**Calculated density of states near the Fermi level, substitution energy, distance to the site's neighbours and change in volume per atom for point defects in crystals that contain aluminium**

For 14 point defects in crystals that contain aluminium, density of states near the Fermi level, substitution energy, distance to the site's neighbours and change in volume per atom were calculated with HSE06, using the unnamed plane-wave code. The results are collected below.

| crystal | crystal structure | defect | DOS within 0.4 eV of the Fermi level (states/eV per atom) | substitution energy (eV) | mean distance to neighbours (Å) | change in volume (%) |
|---|---|---|---|---|---|---|
| Al | fcc | Sb-doped, cell of 36 atoms | 0.349 | 0.985 | 2.9514 | 2.0 |
| TaAl3 | I4/mmm | In-doped, cell of 36 atoms | 0.129 | 1.091 | 2.8735 | 1.1 |
| TiAl3 | Cu3Au type | Zn-doped, cell of 32 atoms | 0.423 | -0.140 | 2.7912 | -0.3 |
| AlCu3Pt4 | I4/mmm | Au-doped, cell of 32 atoms | 0.268 | 0.493 | 2.7241 | 0.6 |
| AlPt2 | Pnma | Zn-doped, cell of 24 atoms | 0.278 | 1.477 | 2.6899 | 0.1 |
| Sc2AlSi2 | P4/mbm | Cd-doped, cell of 30 atoms | 0.267 | 0.427 | 2.6854 | 1.2 |
| TiAl5Ru6 | Cmmm | Cd-doped, cell of 36 atoms | 0.551 | 3.365 | 2.6579 | 1.3 |
| AlAs | NiAs type | Zn-doped, cell of 36 atoms | 0.206 | 1.006 | 2.6518 | 0.2 |
| MnAl12 | Im-3 | Fe-doped, cell of 52 atoms | 0.229 | -0.329 | 2.6501 | -0.1 |
| MnAl2Si | P6_3/mmc | Zn-doped, cell of 32 atoms | 0.337 | 0.723 | 2.6449 | 0.1 |
| AlP | NiAs type | Sn-doped, cell of 72 atoms | 0.119 | 1.627 | 2.6133 | 0.9 |
| AlNi | CsCl type | Si-doped, cell of 32 atoms | 0.262 | 2.191 | 2.5797 | 1.2 |
| Al2GaCo3 | P4/mmm | Hg-doped, cell of 24 atoms | 0.181 | 2.394 | 2.5688 | 2.9 |
| AlCo | CsCl type | In-doped, cell of 32 atoms | 0.252 | 2.458 | 2.5135 | 2.2 |

Change in volume per atom and substitution energy mostly change together, with larger changes in volume per atom going along with higher substitution energies. Compare Cd-doped Sc2AlSi2 and Zn-doped AlPt2. With 1.2 %, the change in volume per atom of Cd-doped Sc2AlSi2 is larger than the 0.1 % of Zn-doped AlPt2, yet its substitution energy, 0.427 eV, is lower than 1.477 eV. Cd-doped TiAl5Ru6 and Fe-doped MnAl12 mark the two ends of the range in substitution energy, with 3.365 eV and -0.329 eV.

The energies refer to neutral defects and to atoms taken from or returned to the pure elements.